Listed below are 11 point defects in crystals that contain cadmium with their density of states near the Fermi level and change in volume per atom, all calculated in VASP 6.6.1 with PBE.

| crystal | crystal structure | defect | DOS within 0.4 eV of the Fermi level (states/eV per atom) | change in volume (%) |
|---|---|---|---|---|
| Be4CdAu3 | R3 | 25% Zn | 0.226 | 8.35 |
| MgCdSn2Se4 | Cmmm | 6.25% Cl | 0.125 | 1.53 |
| CdSnP2 | R3m | Sb-doped, cell of 28 atoms | 0.207 | 0.66 |
| Zr4AlCdC2 | P-6m2 | Sn-doped, −0.75% biaxial strain in the (0001) plane, cell of 32 atoms | 0.516 | 0.22 |
| CdPd5Se | P4/mmm | 5% Pt | 0.383 | 0.05 |
| Mg2CdAs2 | P-4m2 | 8.33% Ag | 0.193 | -0.06 |
| CdAgSb | half-Heusler | Sn-doped, cell of 24 atoms | 0.346 | -0.10 |
| Cd3Te2Se | C222 | Ga-doped, cell of 24 atoms | 0.116 | -0.27 |
| CdSnSb2 | R3m | In-doped, cell of 28 atoms | 0.251 | -0.36 |
| LiCd | WC type | Ga-doped, cell of 36 atoms | 0.386 | -1.04 |
| CdSnBiP | R3m | Ga-doped, cell of 28 atoms | 0.155 | -1.74 |

The highest density of states near the Fermi level is found for Sn-doped Zr4AlCdC2 and the lowest for Ga-doped Cd3Te2Se, with 0.516 states/eV per atom and 0.116 states/eV per atom. No clear link between the change in volume per atom and the density of states near the Fermi level appears in these data. The 4 crystals that contain tin have a mean density of states near the Fermi level of 0.184 states/eV per atom. The others average 0.309 states/eV per atom.